Calculations with PBEsol, run in Quantum ESPRESSO, provide the minimum direct gap and formation energy of the 10 crystals of space group R-3m below. The mean atomic mass does not come from the calculations. It follows from the formula.

```
crystal     mean atomic mass (u)  minimum direct gap (eV)  formation energy (eV/atom)
BaCaF4                     42.23                      6.6                      -3.871
Zr3TiO8                    37.46                      2.1                      -3.325
Mg3ZnGe2O8                 29.40                      2.4                      -2.208
Y6ScGaN8                   47.51                      0.8                      -1.653
Y4GaN5                     49.54                      1.0                      -1.486
Cs4GaPCl12                 58.76                      0.7                      -1.453
KTlO2                      68.87                      1.1                      -1.112
MgBeSe2                    47.81                      1.4                      -0.752
TiSn3S8                    55.04                      0.5                      -0.614
AlGa4N5                    37.59                      1.6                      -0.431
```

The table places BaCaF4 at the top in minimum direct gap with 6.6 eV and TiSn3S8 at the bottom with 0.5 eV. The mean atomic mass and the minimum direct gap mostly run in opposite directions: a higher mean atomic mass usually comes with a smaller minimum direct gap. BaCaF4 runs against this trend. Its mean atomic mass is higher than that of Zr3TiO8 (42.23 u against 37.46 u), yet its minimum direct gap is larger (6.6 eV against 2.1 eV). Likewise, KTlO2 has a higher mean atomic mass than Y6ScGaN8 (68.87 u against 47.51 u) and still a larger minimum direct gap (1.1 eV against 0.8 eV).